**Table of distance to the site's neighbours and maximum atomic spin moment for point defects in crystals that contain tungsten**

The table below lists the distance to the site's neighbours and maximum atomic spin moment of 7 point defects in crystals that contain tungsten, calculated with PBEsol in Quantum ESPRESSO.

\begin{tabular}{lrrrr}
\hline
crystal & crystal structure & defect & mean distance to neighbours (Å) & max. spin moment of an atom (μB) \\
\hline
WMoO6 & P4mm & 16.7\% P, +1.5\% biaxial strain in the (001) plane & 2.27 & 0.389 \\
TiWCN & P3m1 & 25\% Zr & 2.26 & 0.012 \\
CaWO4 & I4\_1/a & V-doped, cell of 24 atoms & 1.73 & 0.142 \\
HfWO5 & Cc & Nb-doped, cell of 28 atoms & 2.02 & 0.264 \\
TiTa3W2N6 & P3m1 & 16.7\% P & 2.43 & 0.060 \\
WO3 & P2\_1/c & 4.17\% N & 1.94 & 0.451 \\
ZnWO4 & F-43m & 12.5\% V & 1.70 & 0.199 \\
\hline
\end{tabular}

No clear tendency links the maximum atomic spin moment to the distance to the site's neighbours in this table. At the top of the range in distance to the site's neighbours sits TiTa3W2N6 with 16.7% P with 2.43 Å, and at the bottom ZnWO4 with 12.5% V with 1.70 Å.